### Minimum direct gap, effective electron mass and formation energy across crystals that contain selenium

The table holds calculated minimum direct gap, effective electron mass and formation energy for 7 crystals that contain selenium. All runs used PBEsol in VASP 6.6.1.

```
crystal,structure,minimum direct gap (eV),electron mass (mₑ),formation energy (eV/atom)
Cd8Te7Se,Pmm2,0.5,0.05,-0.3955
Mg2ZnCd4Se7,R3m,0.8,0.09,-0.7498
MgPbSeS,Pmm2,1.7,0.43,-0.8145
Cs6ZnSnSe6,Cm,1.5,0.39,-1.0272
Ge2SeSO6,Pm,2.7,0.67,-1.0584
Mg3HgSeS3,Pm,1.3,0.18,-1.0714
CaSeO4,I4_1/a,3.4,0.54,-1.7425
```

Ge2SeSO6 has the largest effective electron mass here (0.67 mₑ), while Cd8Te7Se has the smallest (0.05 mₑ). The minimum direct gap and the effective electron mass tend to rise together in this table. CaSeO4 and Ge2SeSO6 do not fit the tendency. With 3.4 eV against 2.7 eV, CaSeO4 has the larger minimum direct gap, while its effective electron mass of 0.54 mₑ is smaller than the 0.67 mₑ of Ge2SeSO6.